The table lists the density of states near the Fermi level, net spin moment per atom and degree of spin polarisation near the Fermi level of 9 crystals of three elements. I calculated all values with PBEsol in SIESTA. I took the structures from an earlier relaxation with r2SCAN.

| crystal | structure | DOS within 0.2 eV of the Fermi level (states/eV per atom) | net moment per atom (μB) | degree of spin polarisation (%) |
|---|---|---|---|---|
| NbCrO4 | I-4m2 | 0.11 | 0.493 | 69.30 |
| Sr3Mn2O5 | Immm | 0.18 | 0.685 | 17.25 |
| NaNiO2 | C2/m | 0.23 | 0.248 | 91.27 |
| CrIn2F4 | I4/mmm | 0.30 | 0.533 | 40.23 |
| LaFeO3 | cubic perovskite | 0.44 | 0.655 | 53.26 |
| YFeO3 | P6_3/mmc | 0.50 | 0.899 | 29.10 |
| Co5RhMo2 | Amm2 | 0.80 | 0.231 | 1.43 |
| RbCoCl3 | P6_3/mmc | 0.94 | 0.600 | 99.93 |
| CdCo4O5 | I-4m2 | 1.07 | 1.182 | 78.55 |

I see no clear connection between the density of states near the Fermi level and the degree of spin polarisation near the Fermi level of these crystals. The degree of spin polarisation near the Fermi level is highest for RbCoCl3 (99.93 %) and lowest for Co5RhMo2 (1.43 %).